## Computed values of longitudinal speed of sound and Poisson's ratio for crystals that contain hydrogen

Listed below are the calculated longitudinal speed of sound and Poisson's ratio of 21 crystals that contain hydrogen. All values come from SevenNet-0 calculations carried out in SevenNet.

```
crystal,longitudinal speed of sound (km/s),Poisson's ratio
AgHF2 (R-3m),3.110,0.453
VMoH (Cm),5.978,0.442
BaInH3 (cubic perovskite),2.671,0.430
ThCo2H2 (P6/mmm),4.012,0.418
ThNi2H2 (P6/mmm),4.213,0.399
CsKGeH6O6 (R3),3.109,0.384
NaAgPdH4 (I-4m2),4.082,0.368
NbHN (Pmn2_1),6.348,0.358
Mg3CdH8 (Cmmm),5.040,0.322
LaHS (P4/nmm),4.979,0.312
CaCdH2Cl2O2 (P3m1),3.547,0.306
BaSr2PbHF7 (Pm),4.045,0.298
GaHO2 (Pnma),6.830,0.282
Na3LiH8Cl4O4 (C2/m),4.392,0.277
NaHO (Pbcm),5.476,0.277
MgAs2H4O8 (P-1),3.902,0.269
Li8H6BrClO6 (Pm),4.335,0.253
K2CdH4 (I4/mmm),3.676,0.250
CsSrH3 (cubic perovskite),3.547,0.233
CsMnH3 (cubic perovskite),4.249,0.202
RbMnH3 (cubic perovskite),4.474,0.198
```

The longitudinal speed of sound and the Poisson's ratio show no clear relation in this table.